Ionisation energy, electron affinity and band gap across films that contain antimony

The table below lists ionisation energy, electron affinity and band gap for 12 films that contain antimony, all calculated with PBEsol in PySCF 2.15.1. The crystal structures were relaxed beforehand with PBE.

| crystal | crystal structure | film | ionisation energy (eV) | electron affinity (eV) | band gap (eV) |
|---|---|---|---|---|---|
| In6BiSb2AsP2(100) | – | 9 Å, Bi at the surface | 4.2 | 4.1 | 0.185 |
| InSb(110) | zinc blende | 7.0 Å | 4.6 | 4.3 | 0.227 |
| Al5Sb2As3(110) | – | 10 Å, Sb at the surface | 4.7 | 4.5 | 0.214 |
| In3SbAsP(100) | – | 9 Å, As at the surface | 4.7 | 4.2 | 0.524 |
| AlGa2SbP2(100) | I-4m2 | 4.1 Å | 4.8 | 3.9 | 0.893 |
| Al2SbAs(11-20) | R3m | 12.7 Å | 4.9 | 4.2 | 0.665 |
| Al3SbAs2(100) | I-4m2 | 8.3 Å | 4.9 | 4.1 | 0.736 |
| KSbSe2(001) | P2/c | 6.3 Å | 5.0 | 4.0 | 1.021 |
| Al5SbAs3P(010) | Imm2 | 4.1 Å | 5.0 | 3.7 | 1.294 |
| AlBSbAs(11-20) | R3m | 7.8 Å | 5.0 | 4.4 | 0.600 |
| InAlSb2(11-20) | R3m | 4.5 Å | 5.0 | 3.8 | 1.185 |
| AlIn4Sb3As2(11-20) | R3m | 4.5 Å | 5.0 | 3.8 | 1.246 |

Al5Sb2As3(110) comes out with the largest electron affinity, 4.5 eV. The smallest electron affinity belongs to Al5SbAs3P(010), at 3.7 eV. Band gap and electron affinity tend to move in opposite directions here: where the band gap is larger, the electron affinity is mostly smaller. AlBSbAs(11-20) and In6BiSb2AsP2(100) don't fit this. The band gap of AlBSbAs(11-20) is larger (0.600 eV vs. 0.185 eV), but its electron affinity of 4.4 eV is larger than the 4.1 eV of In6BiSb2AsP2(100).